**Band gap and mean nearest-neighbour distance of selected crystals that contain phosphorus**

For 14 crystals that contain phosphorus I calculated band gap and mean nearest-neighbour distance with WC. The runs were done in Quantum ESPRESSO, and the results are in the table. Note on the mass column: it is determined by the formula and involves no calculation.

| crystal | mean atomic mass (u) | band gap (eV) | mean nearest-neighbour distance (Å) |
|---|---|---|---|
| B6P (R-3m) | 13.69 | 2.39 | 1.763 |
| CaMg2AsP (P3m1) | 38.92 | 1.22 | 2.682 |
| Ga3P2N (I-4m2) | 47.52 | 0.18 | 2.188 |
| SrMg2AsP (P3m1) | 48.43 | 1.28 | 2.729 |
| AlGa3SbP3 (P3m1) | 56.35 | 0.00 | 2.396 |
| BaMg2AsP (P3m1) | 58.37 | 1.02 | 2.772 |
| CsK2P (Heusler) | 60.52 | 1.25 | 3.486 |
| AlInAsP (P3m1) | 61.92 | 1.10 | 2.435 |
| Ga3SbP2 (I-4m2) | 65.48 | 0.41 | 2.423 |
| Ga2SbP (P3m1) | 73.05 | 0.00 | 2.440 |
| SnP (rock salt) | 74.84 | 0.00 | 2.763 |
| TaNbP2 (Imm2) | 83.95 | 0.00 | 2.519 |
| AlInBiP (P3m1) | 95.44 | 0.00 | 2.512 |
| Ba6AsPN2 (Fm-3m) | 95.79 | 0.00 | 2.897 |

Band gap is not monotonic down the group: CaMg2AsP 1.22 eV, SrMg2AsP 1.28 eV, BaMg2AsP 1.02 eV. Sorting by band gap roughly reverses the order by mean atomic mass, with a larger band gap usually meaning a lower mean atomic mass. Compare CsK2P with Ga3P2N: band gap 1.25 eV against 0.18 eV, so CsK2P has the larger band gap. Its mean atomic mass, 60.52 u, is still higher than the 47.52 u of Ga3P2N. The 3 crystals that contain magnesium have a mean band gap of 1.17 eV, the rest a mean of 0.48 eV.